Point defects in crystals that contain barium: calculated maximum gap near the Fermi level and maximum shift of a host atom

Calculated maximum gap near the Fermi level and maximum shift of a host atom are given below for 7 point defects in crystals that contain barium. All values were obtained with r2SCAN+D3(BJ)-ATM using the unnamed code.

\begin{tabular}{lrrrr}
\hline
crystal & crystal structure & defect & max. gap near the Fermi level (eV) & max. shift of a host atom (Å) \\
\hline
Ba2TiSnO6 & Fm-3m & Sn-on-Ti antisite, cell of 40 atoms & 3.213 & 0.052 \\
BaTiO3 & P4mm & Ti vacancy, cell of 39 atoms & 2.626 & 0.240 \\
Ba2CuO2F & R-3m & Ba vacancy, cell of 41 atoms & 2.623 & 0.361 \\
BaO & NiAs type & O vacancy, cell of 35 atoms & 2.552 & 0.083 \\
Ba2ZrTiO6 & P4mm & Ti vacancy, cell of 39 atoms & 2.507 & 0.179 \\
Ba3Ti2SnO9 & Cmm2 & O vacancy (next to 1 Sn and 1 Ti), cell of 29 atoms & 1.881 & 0.237 \\
BaCdPF & P4/nmm & F vacancy, cell of 31 atoms & 1.151 & 0.104 \\
\hline
\end{tabular}

The maximum gap near the Fermi level shows no obvious dependence on the maximum shift of a host atom across the table. The maximum shift of a host atom ranges from 0.052 Å for the Sn-on-Ti antisite in Ba2TiSnO6 to 0.361 Å for the Ba vacancy in Ba2CuO2F.